The table below lists maximum gap near the Fermi level and maximum atomic spin moment for 10 titanium-doped crystals, all calculated with PBE in Quantum ESPRESSO.

| crystal | crystal structure | defect | max. gap near the Fermi level (eV) | max. spin moment of an atom (μB) |
|---|---|---|---|---|
| CrCuGe2O6 | R3 | Ti-doped, cell of 40 atoms | 0.35 | 2.56 |
| VAl3O6 | R3 | Ti-doped, cell of 40 atoms | 3.02 | 1.65 |
| YAl2BiO6 | R32 | Ti-doped, cell of 40 atoms | 1.97 | 0.74 |
| NaYF4 | R-3m | Ti-doped, cell of 24 atoms | 4.23 | 0.71 |
| Sc2Si2O7 | C2/m | Ti-doped, cell of 33 atoms | 3.37 | 0.69 |
| LuYO3 | P3m1 | Ti-doped, cell of 30 atoms | 3.43 | 0.65 |
| YBi2ClO4 | P4/mmm | Ti-doped, cell of 32 atoms | 1.67 | 0.46 |
| Bi2SeO2 | I4/mmm | Ti-doped, cell of 25 atoms | 0.62 | 0.46 |
| LiIO3 | P6_3 | Ti-doped, cell of 30 atoms | 2.99 | 0.24 |
| Li2NbBiO6 | R3 | Ti-doped, cell of 40 atoms | 1.42 | 0.15 |

- Knowing the maximum gap near the Fermi level of a crystal here tells you little about its maximum atomic spin moment.
- Look at Ti-doped VAl3O6 and Ti-doped LiIO3: with maximum gap near the Fermi level at 3.02 eV and 2.99 eV they are close, yet the maximum atomic spin moment is 1.65 μB for one and 0.24 μB for the other.
- The maximum gap near the Fermi level is largest for Ti-doped NaYF4, at 4.23 eV, and smallest for Ti-doped CrCuGe2O6, at 0.35 eV.
- Taking the 4 crystals that contain bismuth as one group, their mean maximum gap near the Fermi level is 1.42 eV, while the rest of the table averages 2.90 eV.